We begin with a table of 15 point defects in crystals that contain copper, giving the distance to the site's neighbours, gap between filled and empty levels and change in volume per atom of each as calculated with HSE06 in the unnamed program.

```
crystal      crystal structure                      defect  mean distance to neighbours (Å)  gap between filled and empty levels (eV)  change in volume (%)
AlCuSe2                  I-42d                      25% Ag                           2.6116                                     2.225                   3.2
GaCuTe2                  I-42d  Cd-doped, cell of 40 atoms                           2.7900                                     0.000                   0.7
Cu2ZnSnS4                I-42m  Ru-doped, cell of 32 atoms                           2.3962                                     0.790                   0.9
Cu2HgSiTe4               I-42m  Ge-doped, cell of 40 atoms                           2.6155                                     0.818                   0.5
InCuSiSe4                  I-4  Al-doped, cell of 35 atoms                           2.3886                                     0.000                   0.1
ZnCu2GeTe4                 I-4  Cd-doped, cell of 32 atoms                           2.7899                                     0.693                   1.4
GaCuO2                  Pna2_1  Ge-doped, cell of 32 atoms                           1.7760                                     0.000                   1.2
InCuTe2                  I-42d   S-doped, cell of 32 atoms                           2.4543                                     0.995                  -2.1
InCuO2                    R-3m                     12.5% S                           2.1326                                     1.718                   4.2
AlCuO2                P6_3/mmc  Pd-doped, cell of 32 atoms                           1.9866                                     0.936                   0.6
GaInCuAgTe4                I-4                    12.5% Hg                           2.7996                                     0.000                   0.4
Cu2ZnSnSe4                 I-4  Te-doped, cell of 32 atoms                           2.7136                                     0.687                   1.1
CdCuAgSiSe4                I-4  Zn-doped, cell of 32 atoms                           2.5558                                     1.400                  -1.3
ZnCuAgSnTe4                I-4  Bi-doped, cell of 32 atoms                           2.9625                                     0.000                   1.1
CuInS2                   I-42d                      25% Pt                           2.3870                                     0.000                   0.3
```

Taking the 3 crystals that contain gallium on their own, we find a mean gap between filled and empty levels of 0.000 eV. For the remainder the mean is 0.855 eV. In this table there is no clear relation between the gap between filled and empty levels and the distance to the site's neighbours.